Using the unnamed code at the r2SCAN level, we calculated the lattice parameter c and bulk modulus of 6 crystals of space group I4/mmm. The values are listed below.

| crystal | c (Å) | bulk modulus (GPa) |
|---|---|---|
| NbAl3 | 8.58 | 136 |
| Al3V | 8.24 | 132 |
| TiAl3 | 8.55 | 116 |
| GdAg2 | 9.35 | 78 |
| Ge3Si | 10.29 | 62 |
| BaAl4 | 11.33 | 54 |

There is a general tendency for the lattice parameter c to fall as the bulk modulus rises: a higher bulk modulus mostly goes with a smaller lattice parameter c. NbAl3 and Al3V go against this tendency. The bulk modulus is higher for NbAl3 (136 GPa) than for Al3V (132 GPa), whereas the lattice parameter c of NbAl3, 8.58 Å, is larger than that of Al3V, 8.24 Å. At the top of the range for bulk modulus is NbAl3, with 136 GPa. At the bottom is BaAl4, with 54 GPa.